Calculated electron affinity, layer spacing, band gap and interlayer binding energy of sheets that contain selenium

Using GPAW and PBE+D3(BJ), we calculated the electron affinity, layer spacing, band gap and interlayer binding energy of 10 sheets that contain selenium, and the table that follows lists them for each crystal.

```
crystal                             form  electron affinity (eV)  layer spacing (Å)  band gap (eV)  binding energy of the two layers (J/m²)
ZrSeS            turned 180°, Se over Zr                   5.228               5.99            0.5                                   0.3759
WSe2                parallel, Se over Se                   3.601               7.02            1.4                                   0.3747
MoSe2               parallel, Se over Se                   3.888               7.01            1.4                                   0.3534
Bi2TeSe2         turned 180°, Se over Se                   4.722              10.87            0.9                                   0.2083
InSe             turned 180°, Se over In                   4.546               8.39            1.1                                   0.2934
HfSe2      parallel, Se over a deeper Se                   5.031               6.11            0.4                                   0.4092
GaSe          parallel, Se over a hollow                   3.961               7.96            1.5                                   0.2933
SnSe2               parallel, Se over Se                   5.217               6.87            0.7                                   0.2067
Bi2Se3           turned 180°, Se over Bi                   5.041               9.66            0.5                                   0.3751
BiSbTeSe2        turned 180°, Se over Sb                   4.671               9.82            0.6                                   0.3886
```

Of all the crystals here, ZrSeS has the largest electron affinity (5.228 eV), while WSe2 has the smallest (3.601 eV). Crystals with a larger electron affinity tend to have a smaller band gap. You can see an exception in SnSe2 and HfSe2: SnSe2 has the larger electron affinity of the two, 5.217 eV compared with 5.031 eV, and still its band gap (0.7 eV) is larger than that of HfSe2 (0.4 eV).